## Minimum optical phonon frequency, maximum zone-centre phonon frequency without LO shift and formation energy for crystals of three elements

The table below lists the minimum optical phonon frequency, maximum zone-centre phonon frequency without LO shift and formation energy of 13 crystals of three elements, calculated with PBE in GPAW.

```
crystal            min. optical phonon at Γ (cm⁻¹)  max. phonon at Γ, no LO shift (cm⁻¹)  formation energy (eV/atom)
InBN2 (P3m1)                                   149                                1124.5                       0.215
Si2PbC3 (Imm2)                                 154                                 824.2                       0.377
TiMoC (P3m1)                                   172                                 649.6                      −0.494
Nb2CS (Imm2)                                   164                                 535.3                      −0.707
Al4AsP3 (Amm2)                                  86                                 418.3                      −0.592
Li2AlAg (Heusler)                              127                                 386.6                      −0.159
Ge2Se3S (C2)                                    48                                 352.3                      −0.277
NaMo3S3 (P6_3/m)                              −550                                 351.7                      −0.750
Ti2SiGe (P2/m)                                  89                                 339.8                      −0.486
Sc2Te2Se (P-6m2)                                37                                 298.3                      −1.197
MgZnSe2 (R-3m)                                  41                                 260.0                      −0.802
NiPdGe2 (Pmm2)                                  93                                 248.6                      −0.271
NaYBi (I4/mmm)                                  45                                 185.3                      −0.589
```

On the whole, the maximum zone-centre phonon frequency without LO shift follows the minimum optical phonon frequency: where the minimum optical phonon frequency is higher, the maximum zone-centre phonon frequency without LO shift is usually higher too. An exception is NiPdGe2: its minimum optical phonon frequency (93 cm⁻¹) is higher than that of NaMo3S3 (−550 cm⁻¹), yet its maximum zone-centre phonon frequency without LO shift (248.6 cm⁻¹) is lower than that of NaMo3S3 (351.7 cm⁻¹). Likewise, TiMoC has a higher minimum optical phonon frequency than InBN2 (172 cm⁻¹ compared with 149 cm⁻¹), while the maximum zone-centre phonon frequency without LO shift of TiMoC, 649.6 cm⁻¹, is lower than the 1124.5 cm⁻¹ found for InBN2. As is conventional, the table reports imaginary frequencies with a negative sign. A structure showing one or more of them is not stable in the form considered.